# Table of minimum direct gap, effective electron mass and effective hole mass for crystals of four elements

What follows is a table of minimum direct gap, effective electron mass and effective hole mass for 8 crystals of four elements, computed with the unnamed code at the PBE+D3(BJ) level. The mean atomic mass listed here follows from the formula and is therefore independent of the calculations.

```
crystal     structure  mean atomic mass (u)  minimum direct gap (eV)  electron mass (mₑ)  hole mass (mₑ)
Sb2AsI2Cl      Pmc2_1                101.28                      0.7                0.45           0.793
Ga6TeSe2S3         Cm                 66.67                      1.0                0.16           0.311
W2Mo2TeSe7       P3m1                103.33                      1.0                0.68           1.231
ZrHfSe2S2        P3m1                 81.96                      1.2                0.50           0.332
Sc2TeSeS          R3m                 65.71                      1.3                0.76           0.254
W2Mo2SeS7          Pm                 71.91                      1.3                0.63           0.719
LuTlAsCl          R3m                122.43                      2.3                0.72           0.834
LiGeH3O3       Pna2_1                 16.32                      4.0                1.03           2.815
```

The minimum direct gap is largest for LiGeH3O3, with 4.0 eV, and smallest for Sb2AsI2Cl, with 0.7 eV. Across the table, crystals with a larger effective electron mass tend to have a larger minimum direct gap as well, although the trend is not strict. One departure from this trend is W2Mo2TeSe7: its effective electron mass of 0.68 mₑ is larger than that of ZrHfSe2S2 (0.50 mₑ), yet its minimum direct gap, 1.0 eV, is smaller than the 1.2 eV of ZrHfSe2S2. The 5 crystals that contain selenium have a mean minimum direct gap of 1.2 eV, compared with 2.3 eV for the rest.